Minimum direct gap and effective electron mass in crystals that contain indium

The table below lists the minimum direct gap and effective electron mass of 9 crystals that contain indium. I calculated all values with AM05 in SIESTA 5.4.2. I used crystal structures that had already been relaxed with PBEsol.

\begin{tabular}{lrr}
\hline
crystal & minimum direct gap (eV) & electron mass (mₑ) \\
\hline
TaInO4 (P2/c) & 3.735 & 1.00 \\
InAuS3 (Cc) & 1.439 & 0.73 \\
YSc4In2N7 (R3m) & 1.301 & 0.45 \\
ScInCu2O4 (C2/m) & 1.284 & 0.48 \\
YSc3InN5 (R3m) & 1.208 & 0.35 \\
InAgGe2O6 (R-3) & 1.125 & 0.30 \\
GaIn2BAs4 (I-4) & 0.636 & 0.04 \\
YSc2InN4 (Pmm2) & 0.622 & 0.25 \\
Al2InSb2As (I-4m2) & 0.462 & 0.06 \\
\hline
\end{tabular}

- The effective electron masses range from 0.04 mₑ for GaIn2BAs4 up to 1.00 mₑ for TaInO4.
- I see a general tendency for the effective electron mass to be larger when the minimum direct gap is larger. It is a tendency, not a law.
- The rule does not hold for YSc4In2N7 compared with ScInCu2O4. Its minimum direct gap is larger (1.301 eV versus 1.284 eV), but its effective electron mass is smaller (0.45 mₑ versus 0.48 mₑ).
- Splitting the table in two, I get a mean effective electron mass of 0.59 mₑ for the 3 crystals that contain oxygen and of 0.31 mₑ for the rest.